For 14 crystals that contain indium, the volume per atom and density given here were computed with SevenNet-0, using SevenNet. The mean atomic mass in the table is not a calculated result but follows directly from the chemical formula.

\begin{tabular}{lrrr}
\hline
crystal & volume per atom (Å³) & density (g/cm³) & mean atomic mass (u) \\
\hline
Sc2InBiO6 (Cm) & 13.09 & 6.5 & 50.97 \\
GaInCdO4 (R3m) & 13.30 & 6.4 & 51.56 \\
Ba2In2O5 (Ima2) & 17.74 & 6.1 & 64.92 \\
La6ZnInC2 (P4/mmm) & 28.38 & 6.1 & 103.77 \\
AlInO3 (Cm) & 11.78 & 5.3 & 37.96 \\
In3TlP4 (P3m1) & 27.10 & 5.2 & 84.09 \\
InCuO2 (Pna2\_1) & 17.54 & 5.0 & 52.59 \\
GaInAsP (Pmm2) & 24.84 & 4.9 & 72.61 \\
In4AsP3 (P-43m) & 26.99 & 4.8 & 78.39 \\
AlInSbAs (R3m) & 29.40 & 4.8 & 84.62 \\
Al2GaInSiO8 (Cm) & 10.76 & 4.7 & 30.35 \\
ScInSiGeO7 (P1) & 12.65 & 4.4 & 33.86 \\
AlGaIn2P4 (Pmm2) & 23.47 & 4.0 & 56.28 \\
Al5InSbAs4P (Cm) & 24.84 & 3.9 & 58.51 \\
\hline
\end{tabular}

Crystals with a higher mean atomic mass tend to have a larger volume per atom as well, though the trend is not strict. Not every pair follows it, however. For Ba2In2O5 the mean atomic mass is 64.92 u and for AlGaIn2P4 it is 56.28 u, so Ba2In2O5 has the higher mean atomic mass, but its volume per atom of 17.74 Å³ is smaller than the 23.47 Å³ found for AlGaIn2P4. The 7 crystals that contain oxygen have a mean volume per atom of 13.84 Å³, while the remaining ones average 26.43 Å³.